Films with (100) faces: work function and density of states near the Fermi level

The table lists 10 films with (100) faces with their work function and density of states near the Fermi level. We calculate all values with r2SCAN in the unnamed code. We take the structures as relaxed with PBEsol.

```
crystal       crystal structure    film  work function (eV)  DOS within 0.2 eV of the Fermi level (states/eV per atom)
NbAl2Ni(100)              I-4m2   9.4 Å                4.21                                                       0.74
NiPdGe(100)              Pmn2_1   3.9 Å                4.76                                                       0.89
VO2(100)                 rutile   6.8 Å                5.96                                                       0.35
TaNbSe8(100)               P422  17.7 Å                5.49                                                       0.24
TiNiSi(100)                Pnma  12.2 Å                4.78                                                       0.45
CoGe(100)                  C2/m  17.1 Å                4.51                                                       0.59
ZrTi4N5(100)               C2/m  13.1 Å                3.82                                                       0.34
CaRuO3(100)                Pnma   5.5 Å                4.69                                                       0.62
Ga3Ir(100)             P4_2/mnm   9.7 Å                4.80                                                       0.37
Hf2SiC(100)              Pmn2_1   9.6 Å                4.10                                                       0.32
```

ZrTi4N5(100) shows the smallest work function, 3.82 eV. VO2(100) shows the largest, 5.96 eV. In this table the work function and the density of states near the Fermi level show no clear relation. NiPdGe(100) and Ga3Ir(100) match closely in work function, at 4.76 eV and 4.80 eV. In density of states near the Fermi level they differ clearly, with 0.89 states/eV per atom and 0.37 states/eV per atom.